## Lattice parameter a and density of states near the Fermi level of crystals of space group R3m

The following table gives lattice parameter a and density of states near the Fermi level for 8 crystals of space group R3m, as calculated by GPAW 26.7.0 at the PBE+D3(BJ) level.

| crystal | a (Å) | DOS within 0.2 eV of the Fermi level (states/eV per atom) |
|---|---|---|
| Hg2AsI | 4.534 | 0.082 |
| AlAuPI | 3.867 | 0.342 |
| GaInTeSe2 | 3.966 | 0.258 |
| TaTeSe | 3.523 | 0.814 |
| AlCuAsBr | 3.756 | 0.428 |
| MgCuPBr | 3.702 | 0.292 |
| Pt2TeS | 3.756 | 0.529 |
| Pt2PBr | 3.789 | 0.226 |

The highest density of states near the Fermi level in the table is that of TaTeSe (0.814 states/eV per atom), the lowest that of Hg2AsI (0.082 states/eV per atom). Density of states near the Fermi level and lattice parameter a tend to move in opposite directions across the table. AlCuAsBr departs from the tendency relative to MgCuPBr: density of states near the Fermi level 0.428 states/eV per atom against 0.292 states/eV per atom, lattice parameter a 3.756 Å against 3.702 Å. Its lattice parameter a is thus larger although its density of states near the Fermi level is higher. For the 3 entries that contain tellurium, the mean density of states near the Fermi level is 0.534 states/eV per atom. It is 0.274 states/eV per atom for all other entries. Not all of these crystals are necessarily makeable. The calculations do not address this, and some crystals exist only on paper.